# Crystals that contain indium: band gap and volume per atom

r2SCAN+D3(BJ) calculations in VASP supply the band gap and volume per atom for the 10 crystals that contain indium of this table.

```
crystal      structure  band gap (eV)  volume per atom (Å³)
ScInS3            P3m1          1.847                 24.26
AlIn3As4           R3m          0.593                 26.63
InSbTe3           C2/m          0.000                 31.86
Al3InAs4         P-43m          1.903                 23.80
InAs          wurtzite          0.210                 28.09
Al2InBP4          P3m1          0.226                 19.25
Al2InP3           P3m1          1.541                 21.84
InAgO2          P4/mmm          0.000                 14.34
InGeTe3          P-31m          0.758                 31.91
Ga4In2Se3S3         Cm          1.409                 24.60
```

In this table, the band gap and the volume per atom show no clear relation.